For 9 point defects in crystals that contain oxygen, the defect formation energy, gap between filled and empty levels and outward shift of the neighbours were calculated with PBEsol using Quantum ESPRESSO, and the results are given below.

```
crystal    crystal structure                                      defect  defect formation energy (eV)  gap between filled and empty levels (eV)  mean outward shift of neighbours (Å)
LiO                 P6_3/mmc  Li vacancy (site 2 of 2), cell of 31 atoms                         3.325                                       0.0                                 0.012
LaAs3O9               C222_1   O vacancy (site 1 of 5), cell of 25 atoms                         2.216                                       2.2                                -0.271
ZrTiMn2O6                 R3         Mn-on-Ti antisite, cell of 40 atoms                         4.105                                       0.6                                -0.022
As2O5                   Fdd2   O vacancy (site 1 of 3), cell of 27 atoms                         0.199                                       2.4                                -0.147
Sc2AlGaO6                 R3  Sc vacancy (site 2 of 2), cell of 39 atoms                        12.799                                       0.0                                 0.176
Zn3BeO4                I-42m  Zn vacancy (site 1 of 2), cell of 31 atoms                         4.979                                       0.2                                 0.216
CsP2H5O8                 P-1   O vacancy (site 8 of 8), cell of 31 atoms                         3.278                                       5.8                                -0.710
WMoO6                   P4cc  O vacancy (next to 1 Mo), cell of 31 atoms                         2.385                                       0.0                                 0.614
HfTi2VO8                  Pm   O vacancy (site 6 of 8), cell of 23 atoms                         6.026                                       0.3                                -0.045
```

In general, a larger gap between filled and empty levels goes with a smaller outward shift of the neighbours in this table, although the relation does not hold for every pair. One deviation is found for the Zn vacancy in Zn3BeO4 and the Li vacancy in LiO. The gap between filled and empty levels is 0.2 eV for the Zn vacancy in Zn3BeO4 and 0.0 eV for the Li vacancy in LiO, while the outward shift of the neighbours is 0.216 Å and 0.012 Å, so the outward shift of the neighbours of the Zn vacancy in Zn3BeO4 is larger despite its larger gap between filled and empty levels. Of all entries, the O vacancy in WMoO6 has the largest outward shift of the neighbours, at 0.614 Å, and the O vacancy in CsP2H5O8 the smallest, at -0.710 Å. The defect energies are calculated for neutral defects, with atoms exchanged with the pure elements.